A table of point defects in crystals that contain rhenium with their maximum shift of a host atom and outward shift of the neighbours

For 20 point defects in crystals that contain rhenium, the maximum shift of a host atom and outward shift of the neighbours were calculated with PET-OMAD-S, using UPET, and are collected in the table that follows.

\begin{tabular}{lrrrr}
\hline
crystal & crystal structure & defect & max. shift of a host atom (Å) & mean outward shift of neighbours (Å) \\
\hline
NbReSi4 & C2/m & Nb vacancy, cell of 35 atoms & 0.1 & -0.07 \\
Re & hcp & Re vacancy, cell of 47 atoms & 0.0 & -0.01 \\
ReO3 & ReO3 type & Re vacancy, cell of 31 atoms & 0.1 & 0.11 \\
Na2Re2AsP & P4mm & Re vacancy, +3\% biaxial strain in the (001) plane, cell of 23 atoms & 0.2 & -0.03 \\
Re2MoO9 & Cmmm & O vacancy (site 3 of 4), cell of 23 atoms & 0.1 & 0.09 \\
Re2C & P6\_3/mmc & Re vacancy, cell of 23 atoms & 0.1 & 0.03 \\
AlRe2B2 & Cmmm & B vacancy, cell of 24 atoms & 0.1 & -0.13 \\
Re7B3 & P6\_3mc & B vacancy, cell of 39 atoms & 0.1 & -0.05 \\
ReMo & R-3m & Re-on-Mo antisite, cell of 32 atoms & 0.0 & -0.02 \\
NbReSi & P-62m & Si vacancy (6-fold site), cell of 26 atoms & 0.1 & -0.10 \\
TaRe & Cmmm & Ta vacancy, cell of 31 atoms & 0.1 & -0.05 \\
AlGaNi4Re2 & C2/m & Re-on-Ga antisite, cell of 32 atoms & 0.1 & 0.01 \\
Re3As2S3 & P-62m & As-on-Re antisite, cell of 24 atoms & 0.2 & 0.08 \\
ReW3 & Pm-3n & Re-on-W antisite, cell of 32 atoms & 0.0 & 0.00 \\
ReMoTe2S2 & Imm2 & Te vacancy (next to 1 Mo and 2 Re), cell of 23 atoms & 0.1 & 0.06 \\
Ru3Re & P6\_3/mmc & Ru vacancy, cell of 23 atoms & 0.0 & -0.02 \\
ReMo3 & P4/mmm & Mo vacancy (next to 4 Mo and 4 Re), cell of 31 atoms & 0.0 & -0.03 \\
ReWO6 & P4/mmm & W-on-Re antisite, cell of 32 atoms & 0.0 & 0.02 \\
TaReTe2S2 & Imm2 & S vacancy (next to 2 Re and 1 Ta), cell of 23 atoms & 0.1 & -0.04 \\
NbReMoS6 & – & S vacancy (next to 2 Nb and 1 Re), sheet, cell of 26 atoms & 0.1 & 0.02 \\
\hline
\end{tabular}

The outward shift of the neighbours ranges from -0.13 Å for the B vacancy in AlRe2B2 to 0.11 Å for the Re vacancy in ReO3. No consistent connection between the outward shift of the neighbours and the maximum shift of a host atom can be discerned in these data.